For 10 sheets that contain bismuth, the mean nearest-neighbour distance and effective hole mass were computed with rev-vdW-DF2. The program used was VASP. The table summarises the results.

```
crystal,form,mean nearest-neighbour distance (Å),hole mass (mₑ)
Sn2BiSb3Te8,2 layers,3.07,0.370
ScGeBiTe4,single layer,2.96,0.410
AgBiP2Se6,single layer,2.35,0.938
PbBi2Se4,2 layers,2.96,1.317
ZnBi2Te4,2 layers,3.00,0.280
NbSn2BiO6,2 layers,2.08,0.741
GeSnBi4Te8,single layer,3.06,0.633
Bi2Te3,2 layers,3.12,0.280
BiClO,2 layers,2.57,0.761
BiTeCl,single layer,2.98,0.431
```

Compare PbBi2Se4 with BiTeCl. With a mean nearest-neighbour distance of 2.96 Å and 2.98 Å respectively, they are very close in this respect, whereas the effective hole mass is 1.317 mₑ for PbBi2Se4 and 0.431 mₑ for BiTeCl. When we compare mean nearest-neighbour distance and effective hole mass, we find that they tend to move in opposite directions: a larger mean nearest-neighbour distance mostly goes with a smaller effective hole mass. The trend does not hold for PbBi2Se4 and NbSn2BiO6. Although the mean nearest-neighbour distance of PbBi2Se4 is larger (2.96 Å compared with 2.08 Å), its effective hole mass of 1.317 mₑ is larger than the 0.741 mₑ of NbSn2BiO6. Averaged over the 6 crystals that contain tellurium, the effective hole mass comes to 0.401 mₑ, compared with 0.939 mₑ for the others.